## Substitution energy and maximum gap near the Fermi level across point defects in crystals that contain tin

Each row is one of 11 point defects in crystals that contain tin. The columns give substitution energy and maximum gap near the Fermi level. Every value was calculated with r2SCAN+D3(BJ), using GPAW 26.7.0.

| crystal | crystal structure | defect | substitution energy (eV) | max. gap near the Fermi level (eV) |
|---|---|---|---|---|
| ZrSnSe3S | P3m1 | Al-doped, cell of 24 atoms | -0.4 | 0.7 |
| HfSnSe3S | P3m1 | Cl-doped, cell of 24 atoms | -0.2 | 0.5 |
| HfSnS4 | P3m1 | Zr-doped, cell of 24 atoms | 0.0 | 1.4 |
| HfSnSeS3 | P3m1 | Cl-doped, cell of 24 atoms | 0.1 | 1.0 |
| PtSnSe2S2 | P2/m | Rh-doped, cell of 24 atoms | 0.1 | 0.6 |
| CdSn2O3 | C2/m | F-doped, cell of 36 atoms | 0.1 | 1.3 |
| SnS2 | CdI2 type | Br-doped, cell of 27 atoms | 0.2 | 1.8 |
| ZnSnTe2 | R3m | Hg-doped, cell of 28 atoms | 0.7 | 0.5 |
| Sn3Se4S2 | P3m1 | Bi-doped, cell of 36 atoms | 1.1 | 0.4 |
| SnSe2 | CdI2 type | Na-doped, cell of 27 atoms | 1.4 | 0.7 |
| ZrSnSeS3 | P3m1 | N-doped, cell of 24 atoms | 2.6 | 0.8 |

There is no clear pattern between the maximum gap near the Fermi level and the substitution energy in this data. For maximum gap near the Fermi level, Br-doped SnS2 leads with 1.8 eV. Bi-doped Sn3Se4S2 comes last with 0.4 eV. A mean maximum gap near the Fermi level of 0.7 eV holds for the 7 crystals that contain selenium. The remaining ones average 1.2 eV.

All defects are in the neutral state. Energies are given for exchange of atoms with the pure elements.